### Table of mean nearest-neighbour distance, density of states near the Fermi level and density for crystals that contain tin

Below you'll find 9 crystals that contain tin with their mean nearest-neighbour distance, density of states near the Fermi level and density. These are calculated values. The method was PBEsol, run in the unnamed code.

```
crystal              mean nearest-neighbour distance (Å)  DOS within 0.2 eV of the Fermi level (states/eV per atom)  density (g/cm³)
SiGe2Sn (R3m)                                     2.4764                                                        0.1              4.9
Cd3SnTe2S2 (P4/mmm)                               2.8288                                                        0.2              6.6
CdHgSn2S4 (P3m1)                                  2.6664                                                        0.2              5.5
LiZnAuSn (F-43m)                                  2.8139                                                        0.2              9.4
SnB3 (R-3m)                                       1.8952                                                        0.2              5.3
CuAuSn (I4/mmm)                                   2.6673                                                        0.3             11.8
InAu6Sn (P-6m2)                                   2.8933                                                        0.3             16.1
Mg3Sn (P6_3/mmc)                                  3.1344                                                        0.4              3.6
LiScAuSn (F-43m)                                  2.8646                                                        0.5              8.4
```

Mg3Sn comes out with the largest mean nearest-neighbour distance, 3.1344 Å. At the other end is SnB3, with 1.8952 Å. Crystals with a higher density of states near the Fermi level mostly have a larger mean nearest-neighbour distance as well. It is a tendency, not a strict rule. CuAuSn is one case that doesn't fit. Its density of states near the Fermi level of 0.3 states/eV per atom is higher than the 0.2 states/eV per atom of Cd3SnTe2S2. Its mean nearest-neighbour distance of 2.6673 Å is smaller than the 2.8288 Å of Cd3SnTe2S2.

Not all of these crystals are known to be makeable. Calculations of this kind cannot settle that. Some exist only on paper.